The table below lists the surface energy, ionisation energy, band gap and mean nearest-neighbour distance of 11 films that contain magnesium. All values were calculated with HSE06 in the unnamed plane-wave code.

```
crystal            crystal structure    film  surface energy (J/m²)  ionisation energy (eV)  band gap (eV)  mean nearest-neighbour distance (Å)
Mg3N2(11-20)                    R-3c   8.1 Å                    1.6                     3.3            1.3                                 2.03
MgZn2P2(11-20)                 P-3m1   9.8 Å                    0.8                     5.0            1.3                                 2.45
MgNiO3(0001)                     R-3   4.5 Å                    1.0                     5.6            3.4                                 1.85
MgHgTe2(110)                   I-42d   6.8 Å                    0.3                     5.8            2.2                                 2.76
MgTe(11-20)                NiAs type   6.3 Å                    0.5                     5.9            1.7                                 2.80
Mg2CdHgTe4(11-20)               P3m1   6.9 Å                    0.2                     5.9            2.6                                 2.76
MgZnTe2(110)                   I-42d  20.0 Å                    0.3                     6.0            2.8                                 2.68
MgHgS2(010)                       Cm   8.2 Å                    0.4                     6.7            2.8                                 2.42
Mg2AlAgS4(100)                 I-42m  11.3 Å                    0.9                     6.9            2.5                                 2.30
Mg2V2O7(110)                    C2/m  15.1 Å                    0.5                     8.5            4.4                                 1.76
BaMgF4(010)                   Cmc2_1   7.3 Å                    0.3                     9.6            8.6                                 2.07
```

Comparing any two crystals in the table, the one with the higher ionisation energy will usually have the larger band gap too. This is a general pattern rather than a rule without exceptions. We can see an exception when we compare Mg2AlAgS4(100) with MgNiO3(0001). Mg2AlAgS4(100) has the higher ionisation energy (6.9 eV against 5.6 eV), and yet its band gap of 2.5 eV is smaller than the 3.4 eV of MgNiO3(0001).